Below are the density of states near the Fermi level and distance to the site's neighbours of 11 point defects in crystals that contain aluminium. All values come from PBEsol calculations run in VASP 6.6.1.

| crystal | crystal structure | defect | DOS within 0.4 eV of the Fermi level (states/eV per atom) | mean distance to neighbours (Å) |
|---|---|---|---|---|
| Ti3AlCo4 | Im-3m | Ge-doped, cell of 32 atoms | 0.915 | 2.50 |
| Al2CoCu3 | R-3m | 16.7% Pt | 0.733 | 2.55 |
| Sc3AlN | Pm-3m | Sb-doped, cell of 35 atoms | 0.474 | 3.12 |
| Ti4Al2CN | P-3m1 | Sn-doped, cell of 32 atoms | 0.424 | 2.94 |
| Al5Ni2Ru3 | P2/m | 16.7% Mn | 0.400 | 2.72 |
| VAlFe2 | Heusler | Zn-doped, cell of 32 atoms | 0.383 | 2.49 |
| Al2PtRu | Heusler | Au-doped, cell of 32 atoms | 0.379 | 2.64 |
| Zr2Al4C5 | R-3m | 25% Cd | 0.327 | 2.32 |
| MgAl2Cu | Cmcm | 25% Au | 0.276 | 2.67 |
| Al6CoCu2Ag | P3m1 | Cd-doped, cell of 30 atoms | 0.244 | 2.76 |
| Li3Al2 | R-3m | Sn-doped, +1% biaxial strain in the (0001) plane, cell of 35 atoms | 0.181 | 2.99 |

At 0.915 states/eV per atom, the density of states near the Fermi level of Ge-doped Ti3AlCo4 is the highest in the set, while Sn-doped Li3Al2 comes lowest with 0.181 states/eV per atom. Here, density of states near the Fermi level seems unrelated to distance to the site's neighbours. Averaged over the 3 crystals that contain cobalt, the density of states near the Fermi level is 0.631 states/eV per atom, compared with 0.355 states/eV per atom for all others. Similar distances to the site's neighbours do not mean similar densities of states near the Fermi level, as Ge-doped Ti3AlCo4 and Zn-doped VAlFe2 show with 2.50 Å and 2.49 Å against 0.915 states/eV per atom and 0.383 states/eV per atom.